## Comparing antimony vacancies by outward shift of the neighbours and defect formation energy

For 12 antimony vacancies, we calculated the outward shift of the neighbours and defect formation energy with MACE-MPA-0+D3(BJ), using MACE 0.3.16, and gathered the results in the table.

```
crystal     crystal structure                                                                defect  mean outward shift of neighbours (Å)  defect formation energy (eV)
SbPO4                  P2_1/m                                          Sb vacancy, cell of 23 atoms                                  0.43                          7.21
SbOF                     Pnma                                          Sb vacancy, cell of 23 atoms                                  0.34                          5.12
Sb2TeSe                  P3m1                            Sb vacancy (site 1 of 6), cell of 35 atoms                                  0.04                          0.82
SnSb2Te2S2                  –            Sb vacancy (next to 3 S and 3 Te), sheet, cell of 27 atoms                                  0.01                          0.59
Sb2Te2Se                 R-3m                                          Sb vacancy, cell of 34 atoms                                 -0.05                          1.09
BiSb3Te6                  R3m                            Sb vacancy (site 1 of 3), cell of 29 atoms                                 -0.08                          1.13
BiSb5Te9                 P3m1                            Sb vacancy (site 3 of 5), cell of 44 atoms                                 -0.09                          1.14
BiSb3Te5Se                 Cm                            Sb vacancy (site 3 of 3), cell of 29 atoms                                 -0.09                          1.24
In2SbAs                  P3m1  Sb vacancy, +1% biaxial strain in the (0001) plane, cell of 35 atoms                                 -0.42                          1.87
Al4SbAs2P                Pmm2                                          Sb vacancy, cell of 31 atoms                                 -0.49                          2.56
Sb2SeSI2               Pmn2_1                            Sb vacancy (5-fold site), cell of 23 atoms                                 -0.53                          2.41
InSb              zinc blende                                          Sb vacancy, cell of 31 atoms                                 -0.71                          1.35
```

Whatever the outward shift of the neighbours, the defect formation energy seems to go its own way in this table. Of all the crystals here, the Sb vacancy in SbPO4 has the largest outward shift of the neighbours (0.43 Å) and the Sb vacancy in InSb the smallest (-0.71 Å).

Defect energies here describe neutral defects, where atoms are exchanged with the pure elements.